Minimum optical phonon frequency, maximum zone-centre phonon frequency without LO shift and volume per atom of crystals of three elements

The minimum optical phonon frequency, maximum zone-centre phonon frequency without LO shift and volume per atom below are computed values. We got them with MACE-MPA-0 in MACE 0.3.16, for 13 crystals of three elements.

```
crystal    structure  min. optical phonon at Γ (cm⁻¹)  max. phonon at Γ, no LO shift (cm⁻¹)  volume per atom (Å³)
ZrSiO4        P6_3mc                               26                                 980.0                24.164
GaPbO2      P6_3/mmc                             −102                                 736.8                19.366
Nb2SiN3        P-3m1                              101                                 604.4                10.122
Mg3ZnO4         C2/m                              142                                 524.4                 9.758
ZrCrN2          R-3m                              133                                 461.4                10.317
ZrV2Si2       I4/mmm                              116                                 445.2                15.230
CoPdSi2         P2_1                               82                                 362.6                12.351
LiInO         P4/mmm                               85                                 362.4                13.589
Nb2SiAs     P6_3/mmc                              104                                 359.0                17.340
GaIn3P4        P-43m                               70                                 320.2                25.205
Y2Mg3Sb4       P-43m                               32                                 231.8                35.887
Ba2MgAs2      Cmc2_1                               53                                 225.7                33.295
Cu3Pd3Sn2       R-3m                               58                                 173.9                15.510
```

For the volume per atom, the two ends are Y2Mg3Sb4 at 35.887 Å³ and Mg3ZnO4 at 9.758 Å³. The volume per atom and the minimum optical phonon frequency mostly pull in opposite directions. The crystals with the larger volume per atom tend to have the lower minimum optical phonon frequency. But look at Nb2SiAs and CoPdSi2. Nb2SiAs has the larger volume per atom, 17.340 Å³ against 12.351 Å³. Yet its minimum optical phonon frequency is higher: 104 cm⁻¹ against 82 cm⁻¹. The table lists phonon frequencies. A negative number in it is really an imaginary frequency. And an imaginary frequency means the structure isn't stable in this form.